Values of minimum direct gap, mean nearest-neighbour distance and electron affinity are given for 9 films with (100) faces. They were obtained from r2SCAN calculations run in the unnamed code.

```
crystal         crystal structure                   film  minimum direct gap (eV)  mean nearest-neighbour distance (Å)  electron affinity (eV)
LiLaTiO4(100)              P4/nmm                  7.5 Å                    3.428                                 2.00                    1.95
ThSeO(100)                 P4/nmm                  6.0 Å                    2.374                                 2.52                    2.54
Sr5TeSe4(100)                I4/m                 19.9 Å                    2.505                                 3.08                    2.21
Ba2SnPbO6(100)                  –  9 Å, O at the surface                    1.017                                 2.15                    5.24
Ga2InAs3(100)               I-4m2                  6.2 Å                    1.066                                 2.49                    4.64
YSc2InN4(100)               I-4m2                  4.6 Å                    1.291                                 2.18                    2.36
ZrGeTe(100)                P4/nmm                  7.7 Å                    0.363                                 2.79                    4.37
Mg2SbN3(100)               Cmc2_1                 15.4 Å                    1.988                                 2.00                    3.07
InTlS2(100)                I4/mcm                 15.5 Å                    1.387                                 2.70                    4.72
```

- Crystals with a larger electron affinity tend to have a smaller minimum direct gap.
- An exception is Mg2SbN3(100): its electron affinity is larger than that of YSc2InN4(100) (3.07 eV against 2.36 eV), yet its minimum direct gap is larger (1.988 eV against 1.291 eV).
- No crystal in the table exceeds LiLaTiO4(100) in minimum direct gap (3.428 eV), and none falls below ZrGeTe(100) (0.363 eV).